### Minimum direct gap, effective hole mass and effective electron mass of crystals of two elements

We calculated the minimum direct gap, effective hole mass and effective electron mass of 8 crystals of two elements with rSCAN, using Quantum ESPRESSO. The results are shown in the table below. These calculations did not relax the structures themselves. The structures had already been relaxed with PBEsol.

| crystal | minimum direct gap (eV) | hole mass (mₑ) | electron mass (mₑ) |
|---|---|---|---|
| CdS (wurtzite) | 1.50 | 0.390 | 0.1 |
| AgCl (rock salt) | 3.69 | 0.665 | 0.3 |
| SiC (zinc blende) | 5.07 | 0.467 | 0.3 |
| AlN (wurtzite) | 4.67 | 0.661 | 0.3 |
| KI (CsCl type) | 4.42 | 0.836 | 0.3 |
| BN (wurtzite) | 8.94 | 0.654 | 0.4 |
| CaBr2 (rutile) | 4.98 | 1.595 | 0.7 |
| Y2O3 (P-3m1) | 5.25 | 0.930 | 0.8 |

Among these crystals, the minimum direct gap is largest for BN, where it reaches 8.94 eV. It is smallest for CdS, at 1.50 eV. As a rule, crystals with a larger effective electron mass also have a larger minimum direct gap, though the rule does not hold in every case. We can see an exception when we compare CaBr2 with SiC. CaBr2 has the larger effective electron mass (0.7 mₑ against 0.3 mₑ), and yet its minimum direct gap of 4.98 eV is smaller than the 5.07 eV of SiC.